The table below lists the minimum direct gap, c/a ratio and shortest interatomic distance of 8 crystals of space group P6_3/mmc, calculated with PBE+D3(BJ) in the unnamed code. Unlike the other columns, the mean atomic mass comes from the chemical formula, not from the calculations.

\begin{tabular}{lrrrr}
\hline
crystal & minimum direct gap (eV) & mean atomic mass (u) & c/a & shortest distance (Å) \\
\hline
MoTe2 & 1.0 & 117 & 3.917 & 2.72 \\
WSe2 & 1.6 & 114 & 3.899 & 2.53 \\
InSe & 0.4 & 97 & 4.158 & 2.66 \\
WS2 & 1.8 & 83 & 3.849 & 2.41 \\
GaSe & 0.9 & 74 & 4.235 & 2.44 \\
MoS2 & 1.7 & 53 & 3.839 & 2.40 \\
GaS & 1.6 & 51 & 4.303 & 2.34 \\
BN & 4.6 & 12 & 2.640 & 1.45 \\
\hline
\end{tabular}

Where the minimum direct gap is larger, the c/a ratio is usually smaller. Not every pair follows this. For GaS and InSe the minimum direct gap is 1.6 eV and 0.4 eV, and the c/a ratio is 4.303 and 4.158, so GaS has the larger minimum direct gap but the larger c/a ratio.